# Point defects in crystals that contain oxygen and their maximum atomic spin moment and gap between filled and empty levels

The table lists the maximum atomic spin moment and gap between filled and empty levels of 18 point defects in crystals that contain oxygen. We calculate all values with HSE06 in the unnamed code. We first relax all structures with PBEsol and then carry out the calculations on them.

| crystal | crystal structure | defect | max. spin moment of an atom (μB) | gap between filled and empty levels (eV) |
|---|---|---|---|---|
| CdHClO | P6_3mc | H vacancy, cell of 31 atoms | 0.8 | 2.464 |
| Ba2LaTaO6 | R-3 | Hf-doped, cell of 40 atoms | 0.2 | 0.446 |
| Lu2NbVO8 | I-4 | Ti-doped, cell of 24 atoms | 0.4 | 0.000 |
| ScFeBi2O6 | R3 | Sn-doped, cell of 40 atoms | 3.8 | 0.000 |
| La2LuYO6 | Pm | La vacancy (site 1 of 2), cell of 29 atoms | 0.6 | 0.823 |
| SiGeSn2O8 | P2 | In-doped, cell of 48 atoms | 0.2 | 0.123 |
| ZrHf3O8 | Pmm2 | 3.12% N | 0.6 | 1.424 |
| LiAlO2 | P4_12_12 | Sn-doped, cell of 32 atoms | 0.1 | 0.894 |
| La5YO9 | Cm | N-doped, cell of 30 atoms | 0.7 | 2.248 |
| Ba2CoO4 | Pnma | O vacancy (3-fold site), cell of 27 atoms | 3.0 | 1.191 |
| MgPbO3 | R3c | 25% Ag | 0.5 | 0.000 |
| GdTaO4 | C2/c | 12.5% F | 6.9 | 0.964 |
| GeTe2O6 | P2_1/c | Cl-doped, cell of 36 atoms | 0.1 | 1.921 |
| ZrO2 | P2_1/c | Sr-doped, cell of 24 atoms | 0.6 | 1.253 |
| CoAgO2 | P6_3/mmc | Co vacancy, cell of 31 atoms | 0.8 | 1.513 |
| K6MnO4 | P6_3mc | Mn vacancy, cell of 43 atoms | 3.9 | 1.336 |
| Nb2O5 | – | Nb vacancy (5-fold site), sheet, cell of 27 atoms | 0.7 | 0.722 |
| HfSiO4 | I4_1/amd | Au-doped, cell of 48 atoms | 0.4 | 0.882 |

For this set of crystals, knowing the maximum atomic spin moment tells us little about the gap between filled and empty levels.